### Crystals of space group Pm-3n: calculated lattice parameter a and density

Below are calculated values of the lattice parameter a and density for 12 crystals of space group Pm-3n. The method is SevenNet-l3i5, and the program is SevenNet. The mean atomic mass is not a result of the calculations. It follows from the formula.

```
crystal   a (Å)  density (g/cm³)  mean atomic mass (u)
Mo3Ge    4.9684            9.761                  90.1
Nb3Au    5.2575           10.871                 118.9
Nb3Sn    5.3333            8.701                  99.4
V3Sb     4.9345            7.590                  68.6
V3Si     4.7079            5.758                  45.2
Nb3Rh    5.1882            9.075                  95.4
Cr3Ge    4.5877            7.863                  57.2
Nb3Ir    5.1831           11.232                 117.7
Mn3Ga    4.5447            8.298                  58.6
Nb3Pt    5.2070           11.146                 118.4
Nb3Si    5.1315            7.540                  76.7
W        5.0879           18.542                 183.8
```

The density is highest for W, with 18.542 g/cm³. It is lowest for V3Si, with 5.758 g/cm³. The density and the mean atomic mass tend to rise together. Where the density is higher, the mean atomic mass is mostly higher too.

Mo3Ge and Nb3Sn go against this tendency. The density of Mo3Ge is higher, 9.761 g/cm³ against 8.701 g/cm³. Yet its mean atomic mass is lower, 90.1 u against 99.4 u. Density is mean atomic mass divided by volume per atom. The atoms of Nb3Sn are heavier than those of Mo3Ge. But the volume per atom is 18.962 Å³ against 15.331 Å³. This is why Nb3Sn is less dense.